### Gallium-doped crystals compared by maximum gap near the Fermi level, distance to the site's neighbours and substitution energy

Each row is one of 7 gallium-doped crystals. The columns give maximum gap near the Fermi level, distance to the site's neighbours and substitution energy. Every value was calculated with r2SCAN+rVV10, using the unnamed code.

```json
[
  {"crystal": "AlPO4", "crystal structure": "I-4", "defect": "Ga-doped, cell of 30 atoms", "max. gap near the Fermi level (eV)": 6.24, "mean distance to neighbours (Å)": 1.817, "substitution energy (eV)": 3.29},
  {"crystal": "InSe", "crystal structure": "R3m", "defect": "Ga-doped, cell of 28 atoms", "max. gap near the Fermi level (eV)": 0.68, "mean distance to neighbours (Å)": 2.616, "substitution energy (eV)": 3.27},
  {"crystal": "Ca2SnO4", "crystal structure": "Pbam", "defect": "Ga-doped, cell of 56 atoms", "max. gap near the Fermi level (eV)": 3.45, "mean distance to neighbours (Å)": 2.056, "substitution energy (eV)": 2.42},
  {"crystal": "AgBC4N4", "crystal structure": "P-43m", "defect": "Ga-doped, cell of 40 atoms", "max. gap near the Fermi level (eV)": 4.42, "mean distance to neighbours (Å)": 1.944, "substitution energy (eV)": 1.19},
  {"crystal": "MgPbTeSe", "crystal structure": "R3m", "defect": "Ga-doped, cell of 28 atoms", "max. gap near the Fermi level (eV)": 0.57, "mean distance to neighbours (Å)": 3.089, "substitution energy (eV)": 0.99},
  {"crystal": "In2O3", "crystal structure": "R-3c", "defect": "Ga-doped, cell of 30 atoms", "max. gap near the Fermi level (eV)": 1.87, "mean distance to neighbours (Å)": 2.042, "substitution energy (eV)": -0.26},
  {"crystal": "ZnAg2GeTe4", "crystal structure": "I-4", "defect": "Ga-doped, cell of 32 atoms", "max. gap near the Fermi level (eV)": 0.44, "mean distance to neighbours (Å)": 2.618, "substitution energy (eV)": -0.57}
]
```

The trend is negative. A larger distance to the site's neighbours usually comes with a smaller maximum gap near the Fermi level. Ga-doped Ca2SnO4 goes against this trend. Its distance to the site's neighbours is larger than that of Ga-doped In2O3, 2.056 Å against 2.042 Å. Yet its maximum gap near the Fermi level is larger, 3.45 eV against 1.87 eV.

The largest distance to the site's neighbours belongs to Ga-doped MgPbTeSe, at 3.089 Å. The smallest belongs to Ga-doped AlPO4, at 1.817 Å. Split the table by whether the crystals contain oxygen. The 3 that do average 1.972 Å in distance to the site's neighbours. The rest average 2.567 Å.

The defect energies are for neutral defects. Atoms are exchanged with the pure elements.